Below are Poisson's ratio and formation energy for 9 crystals of four elements. All numbers come from our own PBEsol+D3(BJ) calculations in SIESTA. Whether each of these crystals can actually be made does not follow from the calculations, and some are known only on paper.

| crystal | Poisson's ratio | formation energy (eV/atom) |
|---|---|---|
| Sr6SnPbO2 (Fm-3m) | 0.180 | −1.787 |
| NaAgAu2F8 (I422) | 0.341 | −1.394 |
| Mg2HgTe2Se (I-4m2) | 0.384 | −0.633 |
| AlGaPN (R3m) | 0.287 | −0.587 |
| AlHgAsSe (R3m) | 0.340 | −0.319 |
| Ga3AsPN (Imm2) | 0.272 | −0.273 |
| Zn2HgTe2Se (I-4m2) | 0.359 | −0.177 |
| Cu2HgSnSe4 (I-4) | 0.380 | −0.137 |
| In3AsPN (Imm2) | 0.336 | −0.033 |

We find no clear link between the formation energy and the Poisson's ratio for these crystals. The 4 crystals that contain selenium have a mean Poisson's ratio of 0.366. The others average 0.283. For the Poisson's ratio, Mg2HgTe2Se leads the table with 0.384, and Sr6SnPbO2 comes last with 0.180.